### Results for crystals that contain vanadium: densities of states near the Fermi level

We calculate the densities of states near the Fermi level of 7 crystals that contain vanadium with AM05 in VASP 6.6.1, and the table below gives the results. These calculations start from structures that we relax beforehand with PBEsol. The column of mean atomic masses needs no calculation, since the formula fixes it.

```
crystal	structure	DOS within 0.2 eV of the Fermi level (states/eV per atom)	mean atomic mass (u)
V4Zn5	I4/mmm	0.693	58.96
NbV2Si6	C222	0.489	40.37
TaV2MoSi4	Pmm2	0.618	61.39
VMnSb2	P-3m1	0.920	87.35
VMnP2	Pmn2_1	0.751	41.96
Ba2VSiS6	P-3m1	0.382	54.60
HfV	WC type	1.426	114.72
```

Sorting the rows by mean atomic mass shows that the density of states near the Fermi level mostly grows along with it, so a higher mean atomic mass tends to mean a higher density of states near the Fermi level. TaV2MoSi4 and VMnP2 go against this tendency. The mean atomic mass of TaV2MoSi4 is higher (61.39 u against 41.96 u), yet its density of states near the Fermi level is lower (0.618 states/eV per atom against 0.751 states/eV per atom). Of all entries, HfV shows the highest density of states near the Fermi level (1.426 states/eV per atom) and Ba2VSiS6 the lowest density of states near the Fermi level (0.382 states/eV per atom).